The table lists the shear modulus, minimum direct gap, elastic constant C11 and minimum optical phonon frequency of 13 crystals that contain copper, calculated with PBE in the unnamed code.

```
crystal     structure  shear modulus (GPa)  minimum direct gap (eV)  C11 (GPa)  min. optical phonon at Γ (cm⁻¹)
Ti2AlCuO6          R3                 74.8                      1.0      326.1                             71.8
AlGaCu2O4       P-3m1                 68.1                      1.9      248.2                             62.5
Na3CuCl4        P-43m                  4.2                      1.8       25.1                             57.1
GaCuO2       P6_3/mmc                 58.8                      1.5      220.8                             52.6
AlInCu2O4       P-3m1                 47.0                      1.2      184.2                             52.0
Li4CuAgSb2        R3m                 26.0                      0.4      101.7                             45.1
ScInCu2O4       P-3m1                 41.4                      1.0      182.5                             45.0
GaInCu2O4       P-3m1                 41.7                      0.9      170.6                             44.0
InCuO2       P6_3/mmc                 36.2                      0.6      162.9                             38.0
Na3CuI4         P-43m                  3.1                      2.1       17.3                             27.6
NaCuCl2          P3m1                  3.2                      1.0       36.1                             22.5
LaHf2CuO6      P4/mmm                 53.8                      1.2      308.0                           -137.0
LaZr2CuO6      P4/mmm                 46.4                      1.2      284.4                           -147.3
```

The elastic constant C11 peaks at 326.1 GPa for Ti2AlCuO6 and bottoms out at 17.3 GPa for Na3CuI4. Crystals with a higher shear modulus mostly have a higher elastic constant C11 as well.

AlGaCu2O4 and LaHf2CuO6 go against this tendency: AlGaCu2O4 has the higher shear modulus (68.1 GPa against 53.8 GPa), yet its elastic constant C11 is lower (248.2 GPa against 308.0 GPa). The tendency fails again for GaCuO2 against LaZr2CuO6. With 58.8 GPa, GaCuO2 has a higher shear modulus than LaZr2CuO6 with 46.4 GPa, while its elastic constant C11, 220.8 GPa, is lower than the 284.4 GPa of LaZr2CuO6. Check the table for negative frequencies first. Each one represents an imaginary mode, and a single imaginary mode is enough to show that the structure is unstable in this form.